## Results for films that contain gallium: surface energy and mean nearest-neighbour distance

The table lists the surface energy and mean nearest-neighbour distance of 18 films that contain gallium, all calculated with PET-OMat-S in UPET.

```
crystal            crystal structure    film  surface energy (J/m²)  mean nearest-neighbour distance (Å)
AlGa2N3(010)                    Imm2   4.7 Å                    1.8                                1.872
AlGaIn2P4(11-20)                P3m1   4.0 Å                    0.5                                2.391
AlGaO3(100)                     C2/m  11.9 Å                    0.4                                1.821
Ga2SbAs(11-20)                   R3m   4.2 Å                    0.4                                2.492
GaTlTeSe(100)                 P4/mbm   8.5 Å                    0.1                                2.722
AlGa2InSb4(11-20)                R3m   4.4 Å                    0.4                                2.670
GaInSbP(11-20)                   R3m   8.5 Å                    0.5                                2.492
Al2GaSbAs2(100)                I-4m2   4.2 Å                    0.5                                2.466
GaBSbN(11-20)                    R3m   7.0 Å                    0.3                                1.796
AlGa2P2N(100)                   Imm2   7.2 Å                    0.8                                2.128
Sr3GaN3(0001)                 P6_3/m  13.4 Å                    0.5                                2.206
AlGa3InP5(11-20)                 R3m   5.9 Å                    0.7                                2.378
GaInSbN(11-20)                  P3m1   7.8 Å                    0.1                                2.157
CaGa2(10-10)                P6_3/mmc  15.3 Å                    1.1                                2.825
Ga2O3(0001)                     R-3c   4.5 Å                    1.0                                1.846
SrGaCu2(11-20)                  R-3m   4.2 Å                    0.8                                2.614
GaInPt(110)             half-Heusler  10.9 Å                    0.7                                2.658
Ga3Fe(001)                  P4_2/mnm   9.7 Å                    1.5                                2.419
```

Across the table, the surface energy and the mean nearest-neighbour distance vary without a clear connection. The mean nearest-neighbour distance is largest for CaGa2(10-10) at 2.825 Å and smallest for GaBSbN(11-20) at 1.796 Å.